### Films that contain aluminium: electron affinity and band gap from calculation

The table below lists the electron affinity and band gap of 8 films that contain aluminium, all calculated with MS2 in VASP. Prior to computing the properties, each structure was relaxed with PBE.

```
crystal          crystal structure                     film  electron affinity (eV)  band gap (eV)
AlSb(110)              zinc blende                    6.6 Å                    4.91           0.23
AlGaIn2As4(010)                 Cm                    6.3 Å                    4.66           0.57
Sc2AlN3(10-10)               P-3m1                   13.4 Å                    2.94           1.02
AlGa2As3(11-20)               P3m1                    8.1 Å                    4.03           1.30
Al2GaAs3(010)                    –  12 Å, As at the surface                    4.08           1.32
Al2GaAs2P(010)                   –   12 Å, P at the surface                    4.15           1.33
AlN(10-10)                wurtzite                   13.6 Å                    2.81           2.89
ScAlO3(001)                   Pnma                    9.9 Å                    2.63           3.83
```

Among these crystals, ScAlO3(001) has the largest band gap, 3.83 eV, and AlSb(110) the smallest band gap, 0.23 eV. Moving to entries with a larger electron affinity, one usually finds that the band gap is smaller. This does not hold for Al2GaAs2P(010) compared with Sc2AlN3(10-10). With a larger electron affinity, 4.15 eV versus 2.94 eV, Al2GaAs2P(010) nonetheless has a larger band gap, 1.33 eV versus 1.02 eV.